For 10 crystals of space group P4/nmm that contain oxygen, the band gap and effective hole mass were calculated with PBEsol in VASP 6.6.1. The values are given below.

| crystal | band gap (eV) | hole mass (mₑ) |
|---|---|---|
| LaCuTeO | 1.1 | 0.399 |
| ZrSO | 0.6 | 0.454 |
| NaLaSO | 3.2 | 0.750 |
| CeHfO4 | 1.9 | 0.893 |
| KTiBiO4 | 2.2 | 0.952 |
| RbTlO | 0.7 | 0.997 |
| BiClO | 2.5 | 1.034 |
| Li2TiSiO5 | 3.3 | 1.497 |
| LaMgScO4 | 2.1 | 1.971 |
| RbNaO | 0.8 | 2.837 |

Sorting by the band gap gives no clear ordering of the effective hole mass. The largest band gap in the table is found for Li2TiSiO5 (3.3 eV), the smallest for ZrSO (0.6 eV).

It should be kept in mind that PBEsol usually gives band gaps smaller than those measured. It is not shown by these calculations that all of the crystals can be made. Some exist only on paper.